Results for crystals that contain strontium: density and maximum zone-centre phonon frequency without LO shift

We calculated the density and maximum zone-centre phonon frequency without LO shift of 13 crystals that contain strontium with PET-OMAD-S, using UPET, and collected the results in this table. The mean atomic mass is taken from the formula rather than from the calculations.

```
crystal	structure	mean atomic mass (u)	density (g/cm³)	max. phonon at Γ, no LO shift (cm⁻¹)
Sr2CdHg4Sn	R-3m	151.1	9.9	125
RbSr2AsI2	P-6m2	98.2	4.3	180
SrWSe4	I4_1/a	97.9	5.7	314
Sr2CuWSe6	Fm-3m	89.6	6.2	268
SrAuSi3	I4mm	73.8	6.4	371
SrZnSbF	P4/nmm	73.4	5.8	254
SrHfO3	P4/mbm	62.8	7.7	777
Ba3SrSi8	Cmmm	60.4	4.2	419
Sr2HfO4	I4/mmm	59.7	6.6	606
SrZn2N2	P-3m1	49.3	6.2	463
Sr2ZrO4	I4/mmm	47.2	5.2	588
SrP2C	R-3m	40.4	2.3	1266
SrCaTi2O6	P4/mmm	31.9	4.6	818
```

SrP2C comes out on top for maximum zone-centre phonon frequency without LO shift with 1266 cm⁻¹, while Sr2CdHg4Sn sits at the bottom with 125 cm⁻¹. There is a general tendency here: the maximum zone-centre phonon frequency without LO shift is mostly lower where the mean atomic mass is higher. SrHfO3 doesn't follow this tendency: its mean atomic mass is higher than that of SrZn2N2 (62.8 u against 49.3 u), yet its maximum zone-centre phonon frequency without LO shift is higher (777 cm⁻¹ against 463 cm⁻¹). The mean maximum zone-centre phonon frequency without LO shift is 697 cm⁻¹ across the 4 crystals that contain oxygen, compared with 407 cm⁻¹ across the others.